Listed below are the lattice parameter a and maximum zone-centre phonon frequency without LO shift of 7 crystals of space group P3m1 that contain carbon. The numbers come from calculations with HSE06 as the method and the unnamed code as the code.

| crystal | a (Å) | max. phonon at Γ, no LO shift (cm⁻¹) |
|---|---|---|
| SiC | 3.0733 | 958.4 |
| VMoSi2C4 | 3.0844 | 847.3 |
| WMoSi2C4 | 3.0852 | 840.3 |
| HfMoSi2C4 | 3.2065 | 783.9 |
| Ta2NbSiC4 | 3.2876 | 756.6 |
| HfTa2SiC4 | 3.3548 | 724.5 |
| ZrTa2SiC4 | 3.3582 | 721.4 |

Sorted by maximum zone-centre phonon frequency without LO shift, the crystals stand in exactly the reverse of their order by lattice parameter a, without exception. A mean maximum zone-centre phonon frequency without LO shift of 734.2 cm⁻¹ is found for the 3 crystals that contain tantalum, compared with 857.5 cm⁻¹ for all others.